**Calculated lattice parameter c and mean nearest-neighbour distance of crystals of space group P31m that contain tin**

We calculate the lattice parameter c and mean nearest-neighbour distance of 9 crystals of space group P31m that contain tin with r2SCAN, using VASP 6.6.1, and collect the results in the table below.

| crystal | c (Å) | mean nearest-neighbour distance (Å) |
|---|---|---|
| GeSn6C5 | 6.046 | 2.2267 |
| Si5Sn | 6.556 | 2.3859 |
| Si5Ge4Sn3 | 6.772 | 2.4696 |
| SiSn5C6 | 5.699 | 2.0529 |
| Si8GeSn3 | 6.709 | 2.4288 |
| SiGe8Sn3 | 6.861 | 2.5091 |
| Si6SnC5 | 5.522 | 1.8453 |
| Si5SnC6 | 5.171 | 1.9044 |
| SiGe6Sn5 | 7.001 | 2.5429 |

- Crystals with a larger lattice parameter c mostly have a larger mean nearest-neighbour distance as well.
- A case that does not fit is the comparison of Si6SnC5 (lattice parameter c 5.522 Å, mean nearest-neighbour distance 1.8453 Å) with Si5SnC6 (lattice parameter c 5.171 Å, mean nearest-neighbour distance 1.9044 Å), where the larger lattice parameter c is accompanied by a smaller mean nearest-neighbour distance.
- Grouping the 4 crystals that contain carbon gives a mean lattice parameter c of 5.610 Å. Outside this group the mean is 6.780 Å.